## Calculated effective hole mass and band gap of crystals that contain scandium

For 14 crystals that contain scandium, I calculated the effective hole mass and band gap with WC in GPAW 26.7.0. The results are in the table below. For the structures themselves, I relied on an earlier relaxation with PBEsol. The mean atomic mass follows from the formula alone and was not calculated.

| crystal | hole mass (mₑ) | band gap (eV) | mean atomic mass (u) |
|---|---|---|---|
| Sc2TaNbO8 (Immm) | 2.1 | 2.2 | 40.98 |
| Sc2GaIn3N6 (Cm) | 0.4 | 1.1 | 49.01 |
| ScGaO3 (P6_3/mmc) | 0.6 | 2.1 | 32.54 |
| ScGaN2 (P3m1) | 2.5 | 2.2 | 35.67 |
| ScZnAlSnN4 (Pm) | 0.4 | 0.8 | 39.01 |
| ScInN2 (P-3m1) | 0.4 | 0.7 | 46.95 |
| YScTaNbO8 (P2) | 2.2 | 3.7 | 44.64 |
| ScInO3 (R32) | 1.4 | 2.8 | 41.55 |
| ScGaIn2O6 (R3) | 2.0 | 2.4 | 44.03 |
| Y2ScAlO6 (R-3) | 1.0 | 4.4 | 34.57 |
| ScAlGaIn3N6 (Cm) | 0.4 | 0.9 | 47.51 |
| ScTaO4 (I-4m2) | 1.8 | 2.7 | 48.32 |
| ScAlO3 (P6_3/mmc) | 0.8 | 2.8 | 23.99 |
| ScInO3 (C2/m) | 2.7 | 2.9 | 41.55 |

Crystals with a larger band gap tend, on the whole, to have a larger effective hole mass as well. For Y2ScAlO6 and ScGaN2 the tendency is reversed. The band gap is 4.4 eV for Y2ScAlO6 and 2.2 eV for ScGaN2, while the effective hole mass is 1.0 mₑ and 2.5 mₑ, so that the effective hole mass of Y2ScAlO6 is smaller despite its larger band gap. Comparing ScAlO3 with Sc2TaNbO8 gives a further counterexample: the band gap is 2.8 eV for ScAlO3 and 2.2 eV for Sc2TaNbO8, whereas the effective hole mass is 0.8 mₑ for ScAlO3 and 2.1 mₑ for Sc2TaNbO8, so the effective hole mass of ScAlO3 is smaller despite its larger band gap. Averaged over the 4 crystals that contain aluminium, the effective hole mass is 0.7 mₑ. For the remaining crystals it is 1.6 mₑ. Measured band gaps are usually larger than those obtained with WC.